This table holds calculated mean nearest-neighbour distance and band gap of 8 crystals that contain indium. Method: r2SCAN, program: VASP 6.6.1. Mean atomic masses come from the formulas, not from the calculations.

| crystal | mean nearest-neighbour distance (Å) | band gap (eV) | mean atomic mass (u) |
|---|---|---|---|
| InCl (rock salt) | 3.19 | 1.598 | 75.13 |
| InBi (C2/m) | 3.13 | 0.000 | 161.90 |
| CsInSe (Cmcm) | 3.07 | 0.146 | 108.90 |
| InAu4Ge (R3) | 2.73 | 0.000 | 162.55 |
| In4Cu7Au (P2/m) | 2.65 | 0.000 | 91.76 |
| InNiAu (P3m1) | 2.59 | 0.000 | 123.49 |
| InCo2Sb (P2_1) | 2.53 | 0.000 | 88.61 |
| Ga2InAs3 (Cmc2_1) | 2.48 | 0.628 | 79.84 |

Between the band gap and the mean nearest-neighbour distance of these crystals no clear connection appears.